## Crystals that contain tin and their calculated volume per atom, longitudinal speed of sound and elastic constant C44

Listed below are 8 crystals that contain tin together with their volume per atom, longitudinal speed of sound and elastic constant C44. These quantities were computed at the PET-MAD-S 1.6 level, and UPET 0.3.1 was used for all calculations.

| crystal | structure | volume per atom (Å³) | longitudinal speed of sound (km/s) | C44 (GPa) |
|---|---|---|---|---|
| Cs2SnPbCl6 | Fm-3m | 35.5 | 3.13 | 5.47 |
| LiInPtSn | F-43m | 18.0 | 3.35 | 32.65 |
| LaPd2Sn | P4/mmm | 21.4 | 3.37 | 6.80 |
| CuAuSnSb | P3m1 | 21.1 | 3.53 | 26.57 |
| CdSnTeSe | P4/mmm | 27.7 | 3.59 | 17.48 |
| GeSn | rock salt | 23.9 | 3.59 | 14.47 |
| AgAuPd6Sn4 | P-3m1 | 17.4 | 3.62 | 18.63 |
| Rh7Sn | Fm-3m | 14.3 | 5.59 | 146.76 |

Crystals with a larger volume per atom tend to have a lower elastic constant C44. A deviation is observed for CdSnTeSe compared with LaPd2Sn. Its volume per atom is larger (27.7 Å³ against 21.4 Å³), but its elastic constant C44 (17.48 GPa) is higher than that of LaPd2Sn (6.80 GPa). The volume per atom ranges from 14.3 Å³ for Rh7Sn to 35.5 Å³ for Cs2SnPbCl6. Whether all of these crystals can actually be prepared is not shown by calculations of this type, and some of them exist only as theoretical structures.